Set: 17 crystals of space group P-6m2 that contain niobium. Quantities: volume per atom and density. Source: MACE-MPA-0 calculations in MACE 0.3.16. The mean atomic mass is not a calculated result. It follows from the formula.

```
crystal,mean atomic mass (u),volume per atom (Å³),density (g/cm³)
NbMo3N4,54.6,10.24,8.852
Nb3VN4,48.2,10.43,7.678
Nb2W3C2N3,80.3,10.44,12.777
TaNb3N4,64.5,10.85,9.861
Ta3Nb5N8,70.0,10.91,10.648
TaNbN2,75.5,10.91,11.485
TaNb6N7,59.7,10.91,9.092
TaNb4C2N3,61.9,11.25,9.131
LiNbNCl,37.3,12.75,4.860
TiNbAlC,44.9,14.36,5.198
NaNbNCl,41.3,14.39,4.771
YNbSN2,48.4,15.23,5.274
Nb4P2O,64.2,15.31,6.967
Nb2P3,55.7,16.40,5.646
NbAlW,101.2,16.59,10.135
K2NbAuO4,54.0,17.73,5.057
ScNb,68.9,21.21,5.395
```

The density spans from 4.771 g/cm³ for NaNbNCl to 12.777 g/cm³ for Nb2W3C2N3. In most cases, where the mean atomic mass is higher, the density is higher.

The trend fails for ScNb against NbMo3N4. Mean atomic mass: 68.9 u and 54.6 u. Density: 5.395 g/cm³ and 8.852 g/cm³. The density of ScNb is lower despite the higher mean atomic mass. Density equals mean atomic mass divided by volume per atom. ScNb has heavier atoms than NbMo3N4. But they take more room, 21.21 Å³ per atom against 10.24 Å³. So ScNb is less dense.